Below you will find minimum direct gaps of 10 crystals of space group R3m. The numbers come from BLYP calculations run in SIESTA 5.4.2. The crystal structures had been relaxed beforehand with PBE. The mean atomic mass in the table is not a calculated result. It follows directly from the formula. As usual with this kind of calculation, it is not clear that every crystal here can be made. Some exist only on paper.

```
crystal,mean atomic mass (u),minimum direct gap (eV)
Y2Ni2BiSb,104,1.052
B4P3N,19,1.187
Al2Ga3AsP4,46,1.385
AlGaIn3N5,51,0.243
MgZn4O5,37,1.232
GaIn3BN5,50,0.279
Si3Ge,39,1.114
Y3Sc2Al2N7,36,1.038
Pb4TeSeS2,137,0.720
CdPbSeS,108,1.323
```

We could not find any clear link between minimum direct gap and mean atomic mass in these results. For minimum direct gap, the mean is 0.636 eV across the 3 crystals that contain gallium and 1.095 eV across the others. For minimum direct gap, the range runs from 0.243 eV for AlGaIn3N5 up to 1.385 eV for Al2Ga3AsP4. Look at Y2Ni2BiSb and Y3Sc2Al2N7: with minimum direct gap at 1.052 eV and 1.038 eV they are close, yet the mean atomic mass is 104 u for one and 36 u for the other.